What follows is a table of 19 crystals that contain oxygen together with their volume per atom and band gap. The values are not measured but calculated, using AM05 as implemented in VASP 6.6.1. Unlike the other columns, the mean atomic mass requires no calculation of this kind, since it is fixed by the formula alone.

| crystal | volume per atom (Å³) | mean atomic mass (u) | band gap (eV) |
|---|---|---|---|
| TiO2 (rutile) | 10.41 | 27 | 1.81 |
| HfTi3O8 (C2/m) | 10.88 | 38 | 1.91 |
| SiO2 (P6_222) | 13.91 | 20 | 5.70 |
| LaAuO2 (Pnnm) | 16.69 | 92 | 2.17 |
| TiO2 (P4_2/mnm) | 10.40 | 27 | 1.81 |
| WO3 (P4/nmm) | 13.98 | 58 | 0.44 |
| BNO2 (Pmm2) | 9.56 | 14 | 0.30 |
| PdIrO2 (R-3m) | 12.41 | 83 | 0.00 |
| Na2TiMoO6 (P4/mmm) | 11.47 | 29 | 0.00 |
| ZrO2 (Pca2_1) | 11.25 | 41 | 3.86 |
| ZnWPb2O6 (Fm-3m) | 12.64 | 76 | 2.48 |
| ZrTiO2 (P321) | 11.43 | 43 | 0.00 |
| NaLiNb2O6 (R3) | 11.45 | 31 | 3.16 |
| ZrO (P-62m) | 12.58 | 54 | 0.00 |
| BaZr2GeO6 (Pmm2) | 14.40 | 49 | 3.11 |
| Sr2TiSnO6 (I4/m) | 12.60 | 44 | 3.00 |
| ZrTi5O6 (P-62m) | 10.45 | 36 | 0.00 |
| VO2 (fluorite) | 8.63 | 28 | 0.00 |
| Ti2CO (R-3m) | 9.80 | 31 | 0.00 |

A tendency can be seen between the two properties, in that a larger volume per atom usually comes with a higher mean atomic mass. Compare SiO2 and HfTi3O8. Although the volume per atom of SiO2 is larger (13.91 Å³ against 10.88 Å³), its mean atomic mass (20 u) is lower than the 38 u of HfTi3O8. With respect to volume per atom, SiO2 and WO3 are almost alike, at 13.91 Å³ and 13.98 Å³, yet the mean atomic mass is 20 u for the one and 58 u for the other.